# Films with (001) faces compared by density of states near the Fermi level and surface energy

Below are 10 films with (001) faces. For each, density of states near the Fermi level and surface energy were computed with r2SCAN in the unnamed code.

```
crystal       crystal structure    film  DOS within 0.2 eV of the Fermi level (states/eV per atom)  surface energy (J/m²)
InP(001)              rock salt   8.2 Å                                                       0.52                   0.50
HfNbO4(001)              I4_1/a   7.8 Å                                                       0.81                   1.22
TiSe(001)                  Pnma  12.5 Å                                                       0.67                   1.13
ScC(001)              rock salt  18.5 Å                                                       0.73                   1.46
Ta2NbC3(001)               Immm   9.4 Å                                                       0.34                   3.51
LaNiBN(001)              P4/nmm  22.1 Å                                                       0.49                   0.95
TiC(001)              rock salt   4.3 Å                                                       0.15                   1.91
NiSi(001)                  Pnma   8.4 Å                                                       0.42                   2.04
Pd(001)                     fcc   9.8 Å                                                       1.94                   1.76
AuSn4(001)                 Ccce   9.8 Å                                                       0.40                   0.43
```

The highest density of states near the Fermi level belongs to Pd(001) (1.94 states/eV per atom), and the lowest density of states near the Fermi level to TiC(001) (0.15 states/eV per atom). Across these rows, surface energy and density of states near the Fermi level vary without a clear pattern.